The 18 films that contain manganese in the following table are characterised by their density of states near the Fermi level and maximum atomic spin moment, each value being the result of a calculation with PBEsol in VASP.

| crystal | crystal structure | film | DOS within 0.2 eV of the Fermi level (states/eV per atom) | max. spin moment of an atom (μB) |
|---|---|---|---|---|
| TaMnGe4(100) | C2/m | 16.5 Å | 0.475 | 1.934 |
| MnFe2(001) | Fmmm | 17.9 Å | 1.213 | 2.201 |
| MnAl(110) | P4/mmm | 11.6 Å | 0.695 | 2.783 |
| MnSn2(101) | I4/mcm | 6.2 Å | 0.776 | 2.863 |
| Mn2AsP(010) | Pmc2_1 | 11.8 Å | 0.628 | 2.874 |
| MnGa(110) | P4/mmm | 7.6 Å | 0.785 | 2.929 |
| Mn2CoNiP2(010) | P2_1/m | 3.4 Å | 0.713 | 3.056 |
| MnCdCoSi(110) | P4mm | 7.8 Å | 0.679 | 3.085 |
| MnSb(10-10) | NiAs type | 6.9 Å | 0.588 | 3.249 |
| MnCoNi2B2(110) | Fmm2 | 7.2 Å | 0.750 | 3.325 |
| MnCoAs(100) | Pmm2 | 12.4 Å | 0.823 | 3.377 |
| MnCoSi(001) | Pnma | 10.2 Å | 0.842 | 3.380 |
| MnZn2Au(110) | P4/mmm | 3.9 Å | 0.659 | 3.640 |
| MnCoNiPt(110) | Pmm2 | 8.5 Å | 1.132 | 3.684 |
| MnCu2Sn(001) | Cmcm | 4.3 Å | 0.573 | 3.740 |
| Mn2Cu3(100) | C2/m | 11.0 Å | 0.831 | 3.754 |
| MnSe(10-10) | NiAs type | 13.1 Å | 0.656 | 3.779 |
| MnS(001) | rock salt | 9.9 Å | 0.661 | 3.975 |

The maximum atomic spin moments range from 1.934 μB for TaMnGe4(100) up to 3.975 μB for MnS(001). As far as this set of crystals is concerned, the density of states near the Fermi level gives no clear indication of the maximum atomic spin moment.